**Computed maximum shift of a host atom and outward shift of the neighbours of gold vacancies**

Scope: 6 gold vacancies. Quantities: maximum shift of a host atom and outward shift of the neighbours. All were calculated with PET-OMat-S in UPET 0.3.1.

```json
[
  {"crystal": "Ta5AuS", "crystal structure": "F-43m", "defect": "Au vacancy, cell of 27 atoms", "max. shift of a host atom (Å)": 0.18, "mean outward shift of neighbours (Å)": -0.03},
  {"crystal": "MgAuSb", "crystal structure": "I-4m2", "defect": "Au vacancy, −2% biaxial strain in the (001) plane, cell of 23 atoms", "max. shift of a host atom (Å)": 0.14, "mean outward shift of neighbours (Å)": -0.14},
  {"crystal": "Al2Au", "crystal structure": "antifluorite", "defect": "Au vacancy, cell of 23 atoms", "max. shift of a host atom (Å)": 0.11, "mean outward shift of neighbours (Å)": -0.11},
  {"crystal": "AuPd", "crystal structure": "R-3m", "defect": "Au vacancy, −0.5% biaxial strain in the (0001) plane, cell of 31 atoms", "max. shift of a host atom (Å)": 0.08, "mean outward shift of neighbours (Å)": -0.05},
  {"crystal": "CuAu7", "crystal structure": "Fm-3m", "defect": "Au vacancy (next to 12 Au), cell of 31 atoms", "max. shift of a host atom (Å)": 0.06, "mean outward shift of neighbours (Å)": -0.06},
  {"crystal": "Au2Pd", "crystal structure": "I4/mmm", "defect": "Au vacancy, cell of 26 atoms", "max. shift of a host atom (Å)": 0.05, "mean outward shift of neighbours (Å)": -0.04}
]
```

In this table the maximum shift of a host atom and the outward shift of the neighbours show no clear relation. The maximum shift of a host atom ranges from 0.05 Å for the Au vacancy in Au2Pd to 0.18 Å for the Au vacancy in Ta5AuS.